Listed below are the effective electron mass, formation energy and volume per atom of 8 crystals that contain scandium, as calculated using rVV10 and the unnamed code.

| crystal | electron mass (mₑ) | formation energy (eV/atom) | volume per atom (Å³) |
|---|---|---|---|
| Sc2Ge2SeS4 (P3m1) | 0.3 | −1.207 | 21.901 |
| ScGeSnSbSe2S3 (P3m1) | 0.6 | −0.799 | 24.402 |
| ScPbAsBr2 (P-6m2) | 0.3 | −0.730 | 37.901 |
| Sc3GeSbS7 (P3m1) | 1.4 | −1.387 | 22.308 |
| ScPbPI2 (P-6m2) | 0.9 | −0.680 | 39.032 |
| Sc4GeTe7 (P-3m1) | 0.7 | −0.963 | 30.309 |
| Sc2Ge2Se2S3 (P3m1) | 0.3 | −1.156 | 22.534 |
| ScGeSb3S7 (P3m1) | 0.3 | −0.706 | 23.746 |

The data suggest that the volume per atom is generally larger in crystals whose formation energy is higher. One departure from the trend involves ScGeSb3S7 and Sc4GeTe7: ScGeSb3S7 has the higher formation energy of the two (−0.706 eV/atom versus −0.963 eV/atom) but the smaller volume per atom (23.746 Å³ versus 30.309 Å³). The mean formation energy is −1.051 eV/atom for the 5 crystals that contain sulfur and −0.791 eV/atom for the rest of the set.